# Calculated effective electron mass and effective hole mass: crystals with the zinc-blende structure

For 9 crystals with the zinc-blende structure, we calculated the effective electron mass and effective hole mass with PBE, using FLEUR. The results are collected in the table. The structures used here come from an earlier relaxation with PBEsol, not with the method of the present calculations. The column with the mean atomic mass was not calculated in the simulations but taken from the formula of each crystal.

```
crystal,mean atomic mass (u),electron mass (mₑ),hole mass (mₑ)
BN,12.4,0.39,0.511
SiC,20.0,0.29,0.500
GaN,41.9,0.16,0.361
BAs,42.9,0.29,0.233
BeSe,44.0,0.35,0.359
ZnS,48.7,0.18,0.373
BeTe,68.3,0.36,0.280
GaAs,72.3,0.03,0.075
InP,72.9,0.05,0.127
```

Of all crystals in the table, BN has the largest effective hole mass (0.511 mₑ), and GaAs has the smallest effective hole mass (0.075 mₑ). The mean atomic mass and the effective hole mass tend to move in opposite directions in this table, although not every pair of crystals follows the pattern. One exception is ZnS, whose mean atomic mass of 48.7 u is higher than the 42.9 u of BAs, whilst its effective hole mass, 0.373 mₑ, is larger than 0.233 mₑ.